Calculations with PBEsol in VASP 6.6.1 supplied the mean nearest-neighbour distance and minimum optical phonon frequency shown for the 17 crystals of space group I-42m that contain oxygen in this table.

```
crystal,mean nearest-neighbour distance (Å),min. optical phonon at Γ (cm⁻¹)
KLaHf2O6,2.1734,-88.1
KTl2AsO4,2.0945,51.7
SrMgTi2O6,2.0327,-172.0
HfSn3O8,2.0243,-116.7
KNa2AsO4,1.9988,108.7
LaYAl2O6,1.9930,-123.7
Li3BiO4,1.9720,184.2
ZrHf2TiO8,1.9718,65.9
LaScAl2O6,1.9714,-208.5
ScAl2BiO6,1.9658,-221.4
CaAg2GeO4,1.9644,29.0
Cs3NbO8,1.8941,35.2
Rb3NbO8,1.8599,33.0
Rb2KNbO8,1.8486,40.7
K3NbO8,1.8321,29.1
Na3NbO8,1.7546,-58.5
Li3NbO8,1.6741,-57.9
```

Of the crystals in the table, Li3BiO4 has the highest minimum optical phonon frequency, at 184.2 cm⁻¹, and ScAl2BiO6 has the lowest, at −221.4 cm⁻¹. The mean nearest-neighbour distance and the minimum optical phonon frequency show no clear relation in this table. A mean minimum optical phonon frequency of −184.5 cm⁻¹ is found for the 3 crystals that contain aluminium, compared with 6.0 cm⁻¹ for all other entries. Negative values in the phonon table stand for imaginary frequencies, which show that the structure is not stable in this form. These results say nothing about whether each crystal can be made, and some of the structures exist only on paper.